**Layer spacing, mean nearest-neighbour distance and interlayer binding energy of sheets that contain tellurium**

Here is a table of 12 sheets that contain tellurium with their layer spacing, mean nearest-neighbour distance and interlayer binding energy, all calculated with PET-MAD-S 1.6+D3(BJ) in UPET.

```
crystal,form,layer spacing (Å),mean nearest-neighbour distance (Å),binding energy of the two layers (J/m²)
GaInTe2,"parallel, Te over Te",9.480,2.683,0.1515
Ga2TeSe,"turned 180°, Se over Te",8.951,2.497,0.1655
Bi2Te2Se,"parallel, Te over Te",11.242,3.049,0.1837
Bi2Te2S,"turned 180°, Te over Te",11.086,3.012,0.1847
BiSbTe2Se,"parallel, Te over Te",11.186,3.008,0.1905
InTe,"turned 180°, Te over In",8.890,2.815,0.2903
WTeSe,"parallel, Te over Se",7.369,2.603,0.2959
MoTeSe,"turned 180°, Se over Te",7.425,2.599,0.2973
Sc2Te2Se,"parallel, Te over Sc",9.935,2.784,0.3233
BiSbTeSe2,"turned 180°, Se over Sb",9.939,2.892,0.3362
SbAsTeSe2,"turned 180°, Se over As",9.672,2.772,0.3566
Sb2TeSe2,"parallel, Se over Se",9.852,2.902,0.3587
```

Comparing the interlayer binding energy with the layer spacing across the table, no obvious trend shows up. Splitting the table helps here: the 4 crystals that contain antimony average 0.3105 J/m² in interlayer binding energy, the others 0.2365 J/m².